The table lists the outward shift of the neighbours, defect formation energy and maximum shift of a host atom of 11 point defects in crystals that contain platinum, calculated with PET-OMat-S in UPET.

| crystal | crystal structure | defect | mean outward shift of neighbours (Å) | defect formation energy (eV) | max. shift of a host atom (Å) |
|---|---|---|---|---|---|
| AlPtMo6 | Pm-3 | Mo vacancy, cell of 31 atoms | -0.02 | 3.01 | 0.113 |
| Pt4SiGe | Cmmm | Pt-on-Si antisite, cell of 24 atoms | 0.12 | 2.77 | 0.331 |
| CoPtSi2 | Pmn2_1 | Co-on-Si antisite (site 1 of 2), cell of 32 atoms | 0.02 | 2.12 | 0.184 |
| PdPt3Si4 | Pm | Pt vacancy (site 1 of 3), cell of 31 atoms | -0.10 | 1.83 | 0.243 |
| Cu5Pt | Cmmm | Pt vacancy, cell of 35 atoms | -0.05 | 1.67 | 0.069 |
| Al4CoNiPt2 | Amm2 | Co-on-Al antisite (site 1 of 2), +1.5% biaxial strain in the (001) plane, cell of 32 atoms | -0.01 | 1.44 | 0.093 |
| FeNiPt2 | P4/mmm | Ni vacancy, cell of 31 atoms | -0.02 | 1.41 | 0.022 |
| AuPt7 | Fm-3m | Pt vacancy (next to 12 Pt), cell of 31 atoms | -0.07 | 1.22 | 0.065 |
| Pt2W | Immm | W vacancy, cell of 26 atoms | 0.00 | 1.21 | 0.052 |
| NiCu9Pt2 | Cmmm | Ni-on-Cu antisite (site 2 of 4), cell of 24 atoms | -0.01 | 0.23 | 0.014 |
| Zr2PtIr3Si4 | P-4m2 | Pt-on-Ir antisite (5-fold site), cell of 30 atoms | 0.02 | -0.09 | 0.031 |

The Mo vacancy in AlPtMo6 has the highest defect formation energy in the table (3.01 eV), and the Pt-on-Ir antisite in Zr2PtIr3Si4 has the lowest (-0.09 eV). Crystals with a higher defect formation energy mostly have a larger maximum shift of a host atom. The Mo vacancy in AlPtMo6 runs against this: its defect formation energy is higher than that of the Pt vacancy in PdPt3Si4 (3.01 eV against 1.83 eV), but its maximum shift of a host atom is smaller (0.113 Å against 0.243 Å). Only neutral defects are considered, and atoms are exchanged with the pure elements in computing their energies.